So far, 9 films that contain arsenic have been calculated with PBE+D3(BJ) in VASP 6.6.1, and their band gap, ionisation energy and electron affinity are listed in the table. The crystal structures used here had been relaxed beforehand with r2SCAN.

| crystal | crystal structure | film | band gap (eV) | ionisation energy (eV) | electron affinity (eV) |
|---|---|---|---|---|---|
| AlGa2Sb2As(010) | Imm2 | 8.6 Å | 0.712 | 4.64 | 3.931 |
| AlGaIn4As6(010) | Cm | 18.9 Å | 0.515 | 4.80 | 4.283 |
| GaInAs2(11-20) | R3m | 10.4 Å | 0.804 | 4.87 | 4.067 |
| Ga2BAs3(11-20) | P3m1 | 7.7 Å | 0.767 | 4.98 | 4.210 |
| Al4Sb3As(11-20) | R3m | 6.4 Å | 0.173 | 5.03 | 4.858 |
| AlGaInAs3(11-20) | P3m1 | 8.2 Å | 1.166 | 5.08 | 3.917 |
| Al5SbAs3P(11-20) | R3m | 8.1 Å | 0.979 | 5.15 | 4.175 |
| GaAs(11-20) | wurtzite | 6.1 Å | 0.900 | 5.32 | 4.422 |
| Al5AsP4(100) | Imm2 | 3.9 Å | 2.253 | 5.96 | 3.707 |

The highest ionisation energy in the table belongs to Al5AsP4(100), at 5.96 eV, and the lowest to AlGa2Sb2As(010), at 4.64 eV. Looking across the table, ionisation energy and band gap tend to rise together, although the trend is not strict. The trend does not hold for Al4Sb3As(11-20) and AlGa2Sb2As(010). Although Al4Sb3As(11-20) has the higher ionisation energy (5.03 eV against 4.64 eV), its band gap is smaller: 0.173 eV against 0.712 eV. For Al4Sb3As(11-20) and AlGaInAs3(11-20), the ionisation energy is about the same (5.03 eV, 5.08 eV), while the band gap differs clearly (0.173 eV, 1.166 eV).